### Minimum direct gaps across crystals that contain gallium

Calculated minimum direct gaps for 9 crystals that contain gallium follow. Method: AM05, program: Quantum ESPRESSO. These calculations start from structures relaxed with PBE. Mean atomic mass follows directly from composition and needs no calculation.

```
crystal,structure,mean atomic mass (u),minimum direct gap (eV)
Al3Ga2Sb4As,Imm2,78.2,0.41
Al3Ga2As5,I-4m2,59.5,0.93
Al2GaAs3,P3m1,58.1,0.88
AlGa5P6,P3m1,46.8,1.29
Ga2O3,P-3m1,37.5,2.43
Al2GaP3,P3m1,36.1,1.62
Sc3GaN4,P-6m2,32.6,1.19
Al2GaN3,P3m1,27.6,2.72
GaAl3N4,P3m1,25.8,3.13
```

- GaAl3N4 has the largest minimum direct gap, 3.13 eV. Al3Ga2Sb4As has the smallest, 0.41 eV.
- A larger minimum direct gap generally goes with a lower mean atomic mass, though not in every case.
- The tendency does not hold for Ga2O3 and Sc3GaN4. Despite a larger minimum direct gap (2.43 eV against 1.19 eV), Ga2O3 has a higher mean atomic mass, 37.5 u against 32.6 u.
- The 3 crystals that contain arsenic have a mean minimum direct gap of 0.74 eV. The others average 2.06 eV.